I used VASP with PBE+D3(BJ) to calculate the lattice parameter b, formation energy, band gap and lattice parameter a of 13 crystals of space group P2/m that contain iodine. The table collects the results.

```
crystal     b (Å)  formation energy (eV/atom)  band gap (eV)  a (Å)
LaYGeI2    4.3170                       -1.45            0.1   7.48
MgPb3I8    4.4067                       -1.03            2.4   6.93
CaCdI4     4.3266                       -1.39            2.3   6.90
MgZnI4     4.0695                       -1.06            2.0   6.76
ScAgI4     4.1418                       -1.16            0.8   6.71
InAgI4     4.2372                       -0.67            0.5   6.71
GaCuI4     3.9881                       -0.54            0.0   6.60
ScNbP2I2   3.6616                       -0.58            0.0   6.18
NbBiP2I2   3.7801                       -0.03            0.0   6.18
NbAlAs2I2  3.7567                       -0.22            0.0   6.17
NbGaP2I2   3.6635                       -0.17            0.0   6.10
NbInP2I2   3.7519                       -0.13            0.0   6.09
NbAlP2I2   3.7053                       -0.26            0.0   6.08
```

The lattice parameter a ranges from 6.08 Å for NbAlP2I2 to 7.48 Å for LaYGeI2. As a rule, the lattice parameter b and the lattice parameter a rise together in this table, though not in every case. One deviation concerns NbInP2I2 and ScNbP2I2: with 3.7519 Å against 3.6616 Å, NbInP2I2 has the larger lattice parameter b, yet its lattice parameter a, 6.09 Å, is smaller than the 6.18 Å of ScNbP2I2.